# Calculated density, volume per atom and formation energy of crystals of space group Cm that contain silicon

The table lists the density, volume per atom and formation energy of 12 crystals of space group Cm that contain silicon, which we calculate with PBE in the unnamed plane-wave code. The column for the mean atomic mass follows from each formula and needs no calculation.

| crystal | density (g/cm³) | volume per atom (Å³) | formation energy (eV/atom) | mean atomic mass (u) |
|---|---|---|---|---|
| SiGeC | 4.319 | 14.45 | 0.381 | 37.6 |
| Si3Ge4SnPbC | 5.317 | 22.26 | 0.323 | 71.3 |
| Si8Ge2SnC | 3.461 | 20.02 | 0.203 | 41.7 |
| SiGe2Sn | 4.700 | 25.80 | 0.066 | 73.0 |
| Si8Ge3Sn | 3.485 | 22.29 | 0.063 | 46.8 |
| Si7Ge8Sn | 4.079 | 22.81 | 0.044 | 56.0 |
| SiGe11 | 4.856 | 23.57 | 0.010 | 68.9 |
| HfTiV2Si8 | 5.371 | 14.24 | −0.397 | 46.1 |
| Mg2ZnSi3N6 | 3.567 | 10.95 | −0.687 | 23.5 |
| HfSiGeSnO8 | 6.075 | 11.98 | −2.218 | 43.8 |
| HfNbSiGeO8 | 5.804 | 11.92 | −2.429 | 41.7 |
| ZrHfSiGeO8 | 5.712 | 12.07 | −2.681 | 41.5 |

- Sorting by mean atomic mass, we find that the volume per atom mostly rises along with it.
- A comparison of HfSiGeSnO8 and SiGeC runs against this tendency. HfSiGeSnO8 has the higher mean atomic mass of the two (43.8 u against 37.6 u), while its volume per atom (11.98 Å³) is smaller than that of SiGeC (14.45 Å³).
- SiGe2Sn has the largest volume per atom in the table (25.80 Å³), and Mg2ZnSi3N6 has the smallest volume per atom (10.95 Å³).